Below you will find 6 crystals of space group Pca2_1. Their lattice parameter c, minimum optical phonon frequency, lattice parameter b and volume per atom were calculated with r2SCAN, and the unnamed code was the program used.

```
crystal,c (Å),min. optical phonon at Γ (cm⁻¹),b (Å),volume per atom (Å³)
HfSe2,6.47,60.9,6.368,22.9
ZrS2,6.18,92.0,6.107,20.2
HfS2,6.15,70.8,6.054,19.8
TiS2,5.88,117.2,5.863,17.4
ZrO2,5.10,121.4,5.072,11.4
HfO2,5.06,122.0,5.030,11.1
```

A quick scan shows that the minimum optical phonon frequency ranges from 60.9 cm⁻¹ for HfSe2 up to 122.0 cm⁻¹ for HfO2. As a general pattern, the lattice parameter b tends to be smaller where the minimum optical phonon frequency is higher. Some crystals may not follow it. Not every pair follows it. Compare ZrS2 and HfS2: the minimum optical phonon frequency of ZrS2 is 92.0 cm⁻¹, that of HfS2 is 70.8 cm⁻¹, but for the lattice parameter b we find 6.107 Å for ZrS2 and 6.054 Å for HfS2, so the lattice parameter b of ZrS2 is larger.